### The minimum direct gap, mean nearest-neighbour distance and formation energy of crystals that contain calcium

The table lists the calculated minimum direct gap, mean nearest-neighbour distance and formation energy of 18 crystals that contain calcium, obtained at the r2SCAN level with VASP.

| crystal | minimum direct gap (eV) | mean nearest-neighbour distance (Å) | formation energy (eV/atom) |
|---|---|---|---|
| Sr2CaSe3 (P-3m1) | 3.281 | 3.07 | -2.3486 |
| CaC2 (C2/c) | 3.000 | 1.69 | -0.2170 |
| Ca6Sb3Br2Cl (P31m) | 1.883 | 2.96 | -1.6541 |
| CaSn2PbO6 (I-42m) | 2.840 | 2.15 | -2.0345 |
| Ca4CCl4 (I4/mmm) | 1.096 | 2.73 | -1.7680 |
| CaSnO3 (P4mm) | 3.199 | 2.11 | -2.4082 |
| CaCu2GeTe4 (I-4) | 0.207 | 2.66 | -0.4185 |
| CaPbF4 (R-3m) | 5.408 | 2.39 | -3.4375 |
| CaHfPb2O6 (P4mm) | 2.118 | 2.15 | -2.3191 |
| Ca2AuN (R3m) | 0.980 | 2.60 | -0.9107 |
| CaCO3 (Pnma) | 5.449 | 1.50 | -2.4468 |
| Ca3P4 (Fdd2) | 1.321 | 2.51 | -1.1219 |
| CaSiAsP (I2_12_12_1) | 1.798 | 2.43 | -0.7399 |
| CaGa2Se4 (I-4) | 2.791 | 2.48 | -1.1269 |
| NaCaP (P-62m) | 1.752 | 2.90 | -0.9675 |
| CaCu2GeTe4 (I-42m) | 0.926 | 2.67 | -0.4654 |
| CaAu2SiS4 (I222) | 2.378 | 2.28 | -0.8984 |
| BaCaZrTiO6 (F-43m) | 2.888 | 2.15 | -3.4836 |

No crystal in the table exceeded the formation energy of CaC2, which came to -0.2170 eV/atom, and none fell below the -3.4836 eV/atom of BaCaZrTiO6. Where the minimum direct gap was larger, the formation energy was usually lower. Not every pair followed this tendency. CaC2 had the larger minimum direct gap (3.000 eV against 1.096 eV for Ca4CCl4), yet its formation energy was higher: -0.2170 eV/atom against -1.7680 eV/atom. Among the 5 crystals that contain oxygen, the formation energy averaged -2.5384 eV/atom, against -1.2365 eV/atom among the rest. Although the minimum direct gap of CaSn2PbO6 (2.840 eV) was close to that of BaCaZrTiO6 (2.888 eV), their formation energies differed markedly, at -2.0345 eV/atom and -3.4836 eV/atom.